The table lists 12 indium-doped crystals that contain oxygen with their change in volume per atom, substitution energy and distance to the site's neighbours. All values were calculated with PET-OMat-S in UPET.

```
crystal,crystal structure,defect,change in volume (%),substitution energy (eV),mean distance to neighbours (Å)
Al2CdSO3,R-3m,"In-doped, cell of 28 atoms",0.5,0.2,2.25
Mg2ZnO3,Immm,"In-doped, cell of 30 atoms",4.5,2.1,2.25
NaSn2BiO6,R3,"In-doped, cell of 30 atoms",1.0,1.3,2.20
Ti3PbO7,P2_1/m,"In-doped, cell of 44 atoms",-1.2,0.3,2.18
YNbGe2O8,I-4,"In-doped, cell of 24 atoms",6.1,1.4,2.16
AlGa3O6,R3,"In-doped, cell of 40 atoms",3.1,4.2,2.15
GeSnO4,Pmn2_1,"In-doped, cell of 24 atoms",1.5,2.1,2.14
Zn3CdO4,Cm,"In-doped, cell of 32 atoms",2.1,0.3,2.12
MgTiO3,R3c,"In-doped, cell of 40 atoms",2.6,6.2,2.10
ZrHfGe2O8,I-4,"In-doped, cell of 24 atoms",4.1,2.6,2.06
SiGeO4,I-4,"In-doped, cell of 30 atoms",4.7,6.4,2.05
AlGaO3,C2/m,"In-doped, cell of 30 atoms",3.5,4.5,2.03
```

At the top of the range lies In-doped SiGeO4, with a substitution energy of 6.4 eV. At the bottom lies In-doped Al2CdSO3, with 0.2 eV. The distance to the site's neighbours and the substitution energy tend to move in opposite directions. Where the distance to the site's neighbours is larger, the substitution energy is mostly lower. Not every pair follows this. In-doped Mg2ZnO3 has a distance to the site's neighbours of 2.25 Å, and In-doped Zn3CdO4 one of 2.12 Å. The substitution energy of In-doped Mg2ZnO3 is higher, however, at 2.1 eV compared with 0.3 eV.